The rows hold 6 crystals of space group P3m1 that contain selenium. Their band gaps are calculated values, obtained with PBEsol in FLEUR MaX-R8.1. The geometries come from an earlier relaxation with PBE. The mean atomic masses need no calculation. The formulas fix them.

```
crystal	band gap (eV)	mean atomic mass (u)
Mg4Te3Se	1.86	69.9
MgCdSe2	1.18	73.7
MgCdSeS	1.08	61.9
InAuSe2	0.00	117.4
BaCd2SeC	0.00	90.6
ZnHgTeSe	0.00	118.1
```

Averaged over the 3 crystals that contain magnesium, the band gap is 1.37 eV. Over all other crystals it is 0.00 eV. Sort the rows by mean atomic mass, and the band gap mostly falls. Mg4Te3Se and MgCdSeS go against this. Mg4Te3Se has the higher mean atomic mass (69.9 u against 61.9 u) but the larger band gap (1.86 eV against 1.08 eV).